**On the minimum direct gap, volume per atom and density of crystals of space group P4/mmm**

For 19 crystals of space group P4/mmm, the minimum direct gap, volume per atom and density were calculated with r2SCAN+rVV10, using VASP 6.6.1. The results are collected in the following table. No calculation was needed for the mean atomic mass, which was obtained from the formula of each crystal.

| crystal | minimum direct gap (eV) | volume per atom (Å³) | density (g/cm³) | mean atomic mass (u) |
|---|---|---|---|---|
| Cu2ClF | 1.43 | 13.58 | 5.549 | 45.4 |
| Ca2SO | 2.72 | 18.85 | 2.824 | 32.1 |
| Mg2SeS | 2.90 | 18.82 | 3.521 | 39.9 |
| BaSrTi2O6 | 2.27 | 12.29 | 5.628 | 41.7 |
| Na2CaH2Cl2 | 3.14 | 23.18 | 1.627 | 22.7 |
| Ba2TiPbO6 | 1.65 | 14.09 | 7.372 | 62.6 |
| SrMgO2 | 2.61 | 13.90 | 4.297 | 36.0 |
| LaLuAl2O6 | 4.20 | 10.24 | 7.522 | 46.4 |
| Sr2HfTiO6 | 2.97 | 12.83 | 6.441 | 49.8 |
| Pb4Se3S | 0.52 | 28.39 | 8.026 | 137.2 |
| ScInN2 | 1.36 | 12.04 | 6.473 | 46.9 |
| Mg2SO | 3.98 | 13.66 | 2.937 | 24.2 |
| SrCaZr2O6 | 4.21 | 14.02 | 4.810 | 40.6 |
| Ag2ClF | 2.67 | 17.66 | 6.353 | 67.5 |
| NaYSn2O6 | 3.33 | 12.73 | 5.809 | 44.5 |
| LaMgNO | 1.11 | 15.21 | 5.273 | 48.3 |
| SrMgSe2 | 1.54 | 26.10 | 4.293 | 67.5 |
| BaSn2PbO6 | 2.76 | 13.66 | 8.239 | 67.8 |
| Cs2CaH2Cl2 | 4.34 | 30.78 | 2.919 | 54.1 |

The highest density in the table was that of BaSn2PbO6, 8.239 g/cm³, and the lowest was that of Na2CaH2Cl2, 1.627 g/cm³. Crystals with a higher mean atomic mass tended to have a higher density as well. An exception was found in Cs2CaH2Cl2 and BaSrTi2O6. Although the mean atomic mass was higher for Cs2CaH2Cl2 (54.1 u) than for BaSrTi2O6 (41.7 u), the density of Cs2CaH2Cl2 was lower: 2.919 g/cm³ against 5.628 g/cm³. Although the atoms of Cs2CaH2Cl2 were heavier on average than those of BaSrTi2O6, Cs2CaH2Cl2 had the lower density. This was because each atom occupied more space, 30.78 Å³ compared with 12.29 Å³, and density is mean atomic mass over volume per atom. SrMgSe2 and LaLuAl2O6 also ran against the tendency. SrMgSe2 had the higher mean atomic mass, 67.5 u against 46.4 u, but its density was lower, 4.293 g/cm³ compared with 7.522 g/cm³. SrMgSe2 was the less dense of the two even though its atoms were heavier. The reason was the room they took up: the volume per atom was 26.10 Å³, against 10.24 Å³ for LaLuAl2O6, and density is the mean atomic mass divided by the volume per atom.

It should be kept in mind that some of these crystals existed only on paper, and calculations of this kind did not establish whether each could be made.